**Films with (111) faces compared by electron affinity and surface energy**

We calculated the electron affinity and surface energy for 11 films with (111) faces, using PBE in GPAW, and collected the results in the table that follows.

| crystal | crystal structure | film | electron affinity (eV) | surface energy (J/m²) |
|---|---|---|---|---|
| SrF2(111) | fluorite | 10.1 Å | 1.394 | 0.338 |
| BaCl2(111) | fluorite | 17.1 Å | 1.789 | 0.166 |
| PbF2(111) | fluorite | 13.8 Å | 2.344 | 0.191 |
| Mg2Ge(111) | antifluorite | 14.8 Å | 2.847 | 0.560 |
| Mg2Sn(111) | antifluorite | 7.9 Å | 3.072 | 0.439 |
| Mg2Pb(111) | antifluorite | 8.0 Å | 3.320 | 0.386 |
| YB6(111) | Pm-3m | 4.7 Å | 4.405 | 1.513 |
| AlCu3(111) | Cu3Au type | 4.3 Å | 4.679 | 1.225 |
| Cs2SnI6(111) | Fm-3m | 13.9 Å | 5.236 | 0.041 |
| CdF2(111) | fluorite | 15.8 Å | 5.239 | 0.317 |
| Cs2PbCl6(111) | Fm-3m | 6.3 Å | 5.282 | 0.052 |

If you run down the column, Cs2PbCl6(111) has the largest electron affinity at 5.282 eV, and SrF2(111) has the smallest at 1.394 eV. If you try to line up the electron affinities against the surface energies, no clear pattern comes out for these crystals.